Table of band gap and formation energy for crystals of space group Pnma

This table holds calculated band gap and formation energy for 9 crystals of space group Pnma. The method was PBE, run in Quantum ESPRESSO. The mean atomic mass is not a calculated result. It follows from the formula.

| crystal | mean atomic mass (u) | band gap (eV) | formation energy (eV/atom) |
|---|---|---|---|
| TiPtSi | 90.34 | 0.000 | -1.011 |
| Sr2Ge | 82.62 | 0.386 | -0.537 |
| ZrNbP | 71.70 | 0.000 | -0.862 |
| La2O3 | 65.16 | 2.576 | -3.324 |
| CuSbS2 | 62.36 | 0.772 | -0.249 |
| NbCrP | 58.63 | 0.000 | -0.749 |
| LiTaGeO5 | 42.56 | 3.941 | -2.314 |
| CaSeO3 | 33.41 | 4.187 | -1.880 |
| ZrSO5 | 29.04 | 3.768 | -2.233 |

4 crystals in the table contain oxygen. Their mean band gap is 3.618 eV. The others average 0.232 eV. Where the mean atomic mass is higher, the band gap is mostly smaller. Sr2Ge and NbCrP break the tendency. With 82.62 u, the mean atomic mass of Sr2Ge is higher than the 58.63 u of NbCrP. Its band gap, 0.386 eV, is larger than the 0.000 eV of NbCrP.